Calculated maximum gap near the Fermi level and outward shift of the neighbours of point defects in crystals that contain oxygen

The calculations cover 9 point defects in crystals that contain oxygen. They were run with LDA in Quantum ESPRESSO 7.5. The table collects the resulting maximum gap near the Fermi level and outward shift of the neighbours.

| crystal | crystal structure | defect | max. gap near the Fermi level (eV) | mean outward shift of neighbours (Å) |
|---|---|---|---|---|
| GeSn3O8 | Immm | O vacancy (site 2 of 3), cell of 23 atoms | 1.59 | -0.15 |
| Ga3InGeO8 | Cm | O vacancy (site 2 of 8), cell of 25 atoms | 1.99 | -0.07 |
| MgZnO2 | R-3m | Mg-on-Zn antisite, cell of 28 atoms | 3.05 | -0.02 |
| NaLiNb2O6 | R3 | Na-on-Li antisite, cell of 40 atoms | 4.03 | 0.08 |
| HfO2 | P4_2/nmc | Hf vacancy, cell of 23 atoms | 3.64 | 0.10 |
| MgO2 | Pa-3 | Mg vacancy, cell of 23 atoms | 3.59 | 0.10 |
| La2Si3O9 | P6_3/m | La vacancy, cell of 27 atoms | 4.44 | 0.25 |
| AgTcO4 | I4_1/a | Ag-on-Tc antisite, cell of 24 atoms | 0.40 | 0.25 |
| ScNbPb2O6 | Amm2 | O vacancy (next to 1 Nb), cell of 29 atoms | 1.51 | 0.28 |

For these crystals, the maximum gap near the Fermi level and the outward shift of the neighbours appear unrelated. Of all crystals in the table, the La vacancy in La2Si3O9 has the largest maximum gap near the Fermi level, at 4.44 eV. The smallest maximum gap near the Fermi level belongs to the Ag-on-Tc antisite in AgTcO4, at 0.40 eV.